Selenium-doped crystals that contain nitrogen: distance to the site's neighbours and change in volume per atom

Calculated values of distance to the site's neighbours and change in volume per atom for 10 selenium-doped crystals that contain nitrogen are collected in the table. The calculations used PBEsol in VASP.

| crystal | crystal structure | defect | mean distance to neighbours (Å) | change in volume (%) |
|---|---|---|---|---|
| InN | rock salt | Se-doped, cell of 32 atoms | 2.57 | 5.7 |
| Ga2AsN | P-4m2 | Se-doped, cell of 32 atoms | 2.58 | 4.7 |
| Ti2CN | P4/mmm | Se-doped, cell of 32 atoms | 2.34 | 4.6 |
| ZrHfN2 | P4/mmm | Se-doped, cell of 32 atoms | 2.51 | 4.3 |
| CuBC4N4 | P-43m | Se-doped, cell of 40 atoms | 1.69 | 3.8 |
| ZnSiN2 | R3m | Se-doped, −1.2% biaxial strain in the (0001) plane, cell of 28 atoms | 2.23 | 2.8 |
| Ga4PN3 | P-43m | Se-doped, cell of 32 atoms | 2.36 | 0.9 |
| Al3Ga4BAs4N4 | P3m1 | Se-doped, cell of 32 atoms | 2.40 | 0.6 |
| Ca3SbN | Pm-3m | Se-doped, cell of 35 atoms | 3.41 | −0.8 |
| AlInSbN | R3m | Se-doped, cell of 28 atoms | 2.57 | −0.9 |

No clear link between the distance to the site's neighbours and the change in volume per atom can be seen here. Se-doped InN shows the largest change in volume per atom here (5.7 %), Se-doped AlInSbN the smallest (−0.9 %). With a distance to the site's neighbours of 2.58 Å and 2.57 Å, Se-doped Ga2AsN and Se-doped AlInSbN are close, but their change in volume per atom differs clearly, 4.7 % against −0.9 %.